For 13 crystals of space group P6_3/mmc, we worked out the density and mean nearest-neighbour distance. The method was r2SCAN, and the program was VASP. The table shows the values. We did not calculate the mean atomic mass. It comes directly from the formula of each crystal.

| crystal | density (g/cm³) | mean atomic mass (u) | mean nearest-neighbour distance (Å) |
|---|---|---|---|
| SiGe2 | 5.50 | 57.8 | 2.706 |
| MoP2 | 5.79 | 52.6 | 2.431 |
| Cs2Se | 4.55 | 114.9 | 3.654 |
| GaCuO2 | 6.26 | 41.3 | 1.889 |
| La3Al | 5.96 | 110.9 | 3.292 |
| AlInO3 | 5.79 | 38.0 | 1.937 |
| CaAuAs | 7.70 | 104.0 | 2.776 |
| AlPt2 | 15.65 | 139.0 | 2.577 |
| Zr3Al | 5.92 | 75.2 | 3.015 |
| Co2Si | 7.81 | 48.7 | 2.287 |
| TiOs2 | 15.20 | 142.8 | 2.636 |
| NaLiS2 | 2.02 | 23.5 | 2.427 |
| InAg2 | 9.59 | 110.2 | 2.805 |

Crystals with a larger mean nearest-neighbour distance mostly have a higher mean atomic mass as well. This is a trend, not a strict rule. Zr3Al does not fit the trend when compared with AlPt2. It has the larger mean nearest-neighbour distance of the two (3.015 Å and 2.577 Å). However, its mean atomic mass is lower (75.2 u and 139.0 u). La3Al and TiOs2 are also an exception. La3Al has the larger mean nearest-neighbour distance (3.292 Å against 2.636 Å), but its mean atomic mass is lower (110.9 u against 142.8 u). The largest mean nearest-neighbour distance belongs to Cs2Se, with 3.654 Å. The smallest mean nearest-neighbour distance belongs to GaCuO2, with 1.889 Å.